Using MACE-MPA-0 in MACE 0.3.16, the lattice parameter a and Young's modulus were calculated for 6 crystals of space group Pm that contain rhodium, and the results are tabulated below.

| crystal | a (Å) | Young's modulus (GPa) |
|---|---|---|
| Fe2PtRhB4 | 4.16 | 178.06 |
| Fe3Rh3AsP2 | 6.06 | 165.93 |
| Al10Co3PtRh | 5.00 | 172.21 |
| Mn2Rh2Pb3Sb | 5.33 | 59.35 |
| Al10Ni3PtRh | 5.03 | 147.62 |
| Mn2Rh2SbAs3 | 6.30 | 115.39 |

Values of lattice parameter a range from 4.16 Å for Fe2PtRhB4 to 6.30 Å for Mn2Rh2SbAs3. Where the lattice parameter a is larger, the Young's modulus is mostly lower. Fe3Rh3AsP2 and Mn2Rh2Pb3Sb run against this: Fe3Rh3AsP2 has the larger lattice parameter a (6.06 Å against 5.33 Å), yet its Young's modulus is higher, 165.93 GPa against 59.35 GPa. Of the entries, 3 contain platinum. Their mean lattice parameter a is 4.73 Å, compared with 5.90 Å for the others.